I ran r2SCAN calculations in the unnamed code on 9 crystals of two elements, and the table below collects their volume per atom, density, Fermi velocity and density of states near the Fermi level.

```
crystal	volume per atom (Å³)	density (g/cm³)	mean Fermi velocity (×10⁵ m/s)	DOS within 0.2 eV of the Fermi level (states/eV per atom)
Cu3Pt (P-6m2)	12.7	12.6	8.751	0.336
ThPb (R-3m)	30.4	12.0	5.143	0.754
ThBi (CsCl type)	30.6	12.0	4.026	1.003
CdAu (NiAs type)	22.2	11.6	11.736	0.254
TaS (NiAs type)	15.3	11.6	6.534	0.571
ZrTa (CsCl type)	20.2	11.2	4.286	1.858
NbV (CsCl type)	15.7	7.6	4.092	1.780
Mg2Zn (antifluorite)	22.0	2.9	9.583	0.461
MgAl (R-3m)	19.1	2.2	12.500	0.399
```

Sorting by volume per atom does not bring the Fermi velocity into any recognisable order.